**Density of states near the Fermi level and formation energy of crystals of space group Cmmm that contain molybdenum**

The table below lists the density of states near the Fermi level and formation energy of 11 crystals of space group Cmmm that contain molybdenum, calculated with PBEsol in Quantum ESPRESSO. The mean atomic mass in the table is not a result of the calculations but follows directly from the formula.

```
crystal  DOS within 0.2 eV of the Fermi level (states/eV per atom)  mean atomic mass (u)  formation energy (eV/atom)
Co2WMo                                                       0.584                 99.41                       0.021
NbMo                                                         0.603                 94.43                      -0.084
TiMo3                                                        0.872                 83.93                      -0.071
TiNbMo2                                                      1.050                 83.17                      -0.082
NbCo2Mo                                                      0.925                 76.68                      -0.015
CoWMoB2                                                      0.640                 72.07                      -0.444
MoPbS4                                                       0.543                 71.90                      -0.186
FeWMoB2                                                      0.521                 71.45                      -0.464
TaMoO4                                                       0.536                 56.82                      -2.302
Al4RuMo                                                      0.912                 50.82                      -0.335
MoTeO4                                                       0.276                 47.92                      -1.275
```

On the whole, crystals with a higher mean atomic mass also tend to have a higher formation energy, although the trend is not without exceptions. The tendency does not hold for NbMo and NbCo2Mo. With a higher mean atomic mass (94.43 u against 76.68 u), NbMo still has a lower formation energy (-0.084 eV/atom against -0.015 eV/atom). The formation energy is highest for Co2WMo, where it reaches 0.021 eV/atom, and lowest for TaMoO4, where it comes to -2.302 eV/atom.